Comparison of crystals of space group P3m1 that contain sulfur by degree of spin polarisation near the Fermi level and maximum atomic spin moment

Runs with r2SCAN in GPAW 26.7.0 give the degree of spin polarisation near the Fermi level and maximum atomic spin moment of 8 crystals of space group P3m1 that contain sulfur shown below. These calculations use structures relaxed earlier with PBE+D3(BJ). Mean atomic masses come from the chemical formulas, not from the calculations.

\begin{tabular}{lrrr}
\hline
crystal & degree of spin polarisation (\%) & mean atomic mass (u) & max. spin moment of an atom (μB) \\
\hline
TiReSeS3 & 71 & 68.2 & 0.5 \\
ReWSeS3 & 64 & 90.9 & 0.6 \\
VMoSeS3 & 61 & 53.7 & 0.9 \\
ReMoSeS3 & 57 & 76.2 & 0.6 \\
NbVTeS3 & 53 & 61.3 & 0.9 \\
ReWTeS3 & 50 & 99.0 & 0.6 \\
Re2TeS3 & 28 & 99.4 & 0.6 \\
Re2TeSeS2 & 16 & 107.2 & 0.6 \\
\hline
\end{tabular}

As a rule, where the mean atomic mass is higher, the degree of spin polarisation near the Fermi level is lower. Not every pair follows the rule. The mean atomic mass of ReWSeS3 is higher than that of NbVTeS3, 90.9 u against 61.3 u, yet its degree of spin polarisation near the Fermi level, 64 %, is higher than that of NbVTeS3, 53 %. The 4 crystals that contain tellurium have a mean degree of spin polarisation near the Fermi level of 37 %, the rest 63 %. The highest degree of spin polarisation near the Fermi level belongs to TiReSeS3 (71 %), the lowest to Re2TeSeS2 (16 %).